Calculated Young's modulus and longitudinal speed of sound of crystals that contain phosphorus

The table below lists the Young's modulus and longitudinal speed of sound of 11 crystals that contain phosphorus, all calculated with PBE in SIESTA.

```
crystal                Young's modulus (GPa)  longitudinal speed of sound (km/s)
Sr2Ca2AsPBr2 (I4/mmm)                   59.2                               4.371
CaCdPCl (Pmm2)                          62.8                               4.559
La3AlP (Pm-3m)                          71.2                               4.363
AlInSbP (Pmm2)                          74.8                               4.654
LaZnPO (P4/nmm)                         95.5                               4.551
Ga2AsP (P-4m2)                         113.5                               5.415
Al6P5N (P31m)                          127.2                               8.056
Ti4P2IBr (P-6m2)                       133.0                               5.455
YScP2O8 (I-4m2)                        164.6                               7.618
Co2P (antifluorite)                    273.2                               7.168
PtP2 (Pa-3)                            297.3                               6.231
```

Where the Young's modulus is higher, the longitudinal speed of sound is mostly higher too. Compared with Al6P5N, PtP2 has the higher Young's modulus (297.3 GPa against 127.2 GPa). Even so, its longitudinal speed of sound is lower: 6.231 km/s against 8.056 km/s. PtP2 has the highest Young's modulus in the table, 297.3 GPa, and Sr2Ca2AsPBr2 the lowest Young's modulus, 59.2 GPa.